# Computed mean nearest-neighbour distances for crystals of space group C2/m

The table below lists the mean nearest-neighbour distances of 14 crystals of space group C2/m, as calculated with PET-OMAD-S in UPET. Unlike the other columns, the mean atomic mass was not calculated but derived from the formula.

<table>
<tr><th>crystal</th><th>mean nearest-neighbour distance (Å)</th><th>mean atomic mass (u)</th></tr>
<tr><td>MgPb</td><td>3.1321</td><td>115.8</td></tr>
<tr><td>ZrPtSn2S8</td><td>2.4605</td><td>65.0</td></tr>
<tr><td>Ru3Sb4</td><td>2.6332</td><td>112.9</td></tr>
<tr><td>Ti5TlS8</td><td>2.4607</td><td>50.0</td></tr>
<tr><td>Ga3Pd7</td><td>2.5317</td><td>95.4</td></tr>
<tr><td>Ti5Te2Se2</td><td>2.6147</td><td>72.5</td></tr>
<tr><td>Al5Co2</td><td>2.4758</td><td>36.1</td></tr>
<tr><td>Ti3CN2</td><td>2.1029</td><td>30.6</td></tr>
<tr><td>HfSi3O8</td><td>1.8088</td><td>32.6</td></tr>
<tr><td>Ti4V3N7</td><td>2.0429</td><td>31.6</td></tr>
<tr><td>WMo3N4</td><td>2.1518</td><td>66.0</td></tr>
<tr><td>Sc3Al2N5</td><td>2.1012</td><td>25.9</td></tr>
<tr><td>Na4AlAgSn2</td><td>2.9571</td><td>58.0</td></tr>
<tr><td>NaCo2AgO4</td><td>2.0263</td><td>39.1</td></tr>
</table>

- The values of mean nearest-neighbour distance are bounded by those of MgPb and HfSi3O8, at 3.1321 Å and 1.8088 Å respectively.
- A larger mean nearest-neighbour distance is, for the most part, accompanied by a higher mean atomic mass.
- Al5Co2 and WMo3N4 form an exception: the larger mean nearest-neighbour distance belongs to Al5Co2 (2.4758 Å, compared with 2.1518 Å), whereas its mean atomic mass (36.1 u) is lower than that of WMo3N4 (66.0 u).

Whether every one of these crystals can be prepared is not shown by calculations of this kind, and some exist only on paper.